**Computed surface energy and mean nearest-neighbour distance for films with (11-20) faces**

We worked through 14 films with (11-20) faces in UPET 0.3.1, computing the surface energy and mean nearest-neighbour distance of each with PET-OMAD-S, and the results went into the table below.

| crystal | crystal structure | film | surface energy (J/m²) | mean nearest-neighbour distance (Å) |
|---|---|---|---|---|
| AlIn2Sb2As(11-20) | P3m1 | 9.0 Å | 0.4 | 2.6465 |
| ZrNb3C4(11-20) | R-3m | 6.4 Å | 3.3 | 2.1026 |
| AlB3N4(11-20) | P3m1 | 6.8 Å | 1.1 | 1.5454 |
| MgTiO3(11-20) | R-3 | 7.6 Å | 1.4 | 1.8786 |
| Zn4CdSeS4(11-20) | R3m | 5.9 Å | 0.4 | 2.3052 |
| CdPbTeSe(11-20) | R3m | 4.3 Å | 0.2 | 2.7063 |
| TaNbC2(11-20) | R-3m | 9.4 Å | 3.3 | 2.1482 |
| In2CN(11-20) | R-3m | 6.7 Å | 1.4 | 2.2631 |
| TlBiS2(11-20) | R-3m | 6.1 Å | 0.6 | 2.8182 |
| BiSb(11-20) | R3m | 8.9 Å | 0.4 | 2.9773 |
| ZnTe(11-20) | wurtzite | 4.2 Å | 0.3 | 2.5636 |
| ZrMoP2(11-20) | P-6m2 | 8.2 Å | 2.2 | 2.4385 |
| Al3BAs4(11-20) | R3m | 9.6 Å | 0.6 | 2.2894 |
| YAlInN3(11-20) | P3m1 | 6.5 Å | 1.6 | 2.0467 |

There was a rough trend the other way round: a higher surface energy tended to come with a smaller mean nearest-neighbour distance. Take TaNbC2(11-20) and AlB3N4(11-20). TaNbC2(11-20) had a higher surface energy (3.3 J/m² vs. 1.1 J/m²) but a larger mean nearest-neighbour distance (2.1482 Å vs. 1.5454 Å), which went against the trend. We grouped together the 3 crystals that contain carbon. Their surface energy averaged 2.7 J/m², while the other crystals averaged 0.8 J/m².